### Computed shear modulus, formation energy and bulk modulus for a set of crystals that contain tantalum

Here the calculated shear modulus, formation energy and bulk modulus are shown for 14 crystals that contain tantalum. The values come from PBE calculations carried out in VASP 6.6.1.

| crystal | structure | shear modulus (GPa) | formation energy (eV/atom) | bulk modulus (GPa) |
|---|---|---|---|---|
| KLiTa2O6 | Pmm2 | 85 | −2.67 | 149.7 |
| NaLiTa2O4 | P-3m1 | 104 | −2.30 | 158.5 |
| Zr2TaNbN4 | P-6m2 | 158 | −1.40 | 281.7 |
| Ti2TaB6 | R-3m | 247 | −0.96 | 273.0 |
| TaAlRu2 | P4/mmm | 120 | −0.66 | 229.4 |
| Ta2NbC3 | P-3m1 | 210 | −0.64 | 316.3 |
| TaFeSb | half-Heusler | 89 | −0.29 | 175.9 |
| TaCo2Ru | P4/mmm | 128 | −0.21 | 255.8 |
| TaAl | WC type | 93 | −0.19 | 155.0 |
| Ta4SiC3 | Pm-3m | 157 | −0.12 | 260.3 |
| Ta3Sb | Pm-3n | 83 | −0.09 | 188.3 |
| TaNbTeC | Imm2 | 89 | 0.00 | 149.5 |
| Ta4Si3C | Pm-3m | 89 | 0.11 | 183.8 |
| Ta2Ag | CdI2 type | 45 | 0.39 | 162.2 |

At 247 GPa, the shear modulus of Ti2TaB6 is the highest in this set, while Ta2Ag has the lowest shear modulus, 45 GPa. Across most of the table, the crystals with a higher bulk modulus are also the ones with a higher shear modulus. TaAl and Ta3Sb are one counterexample. The bulk modulus of Ta3Sb (188.3 GPa) is higher than that of TaAl (155.0 GPa), but the shear modulus of Ta3Sb (83 GPa) is lower than that of TaAl (93 GPa).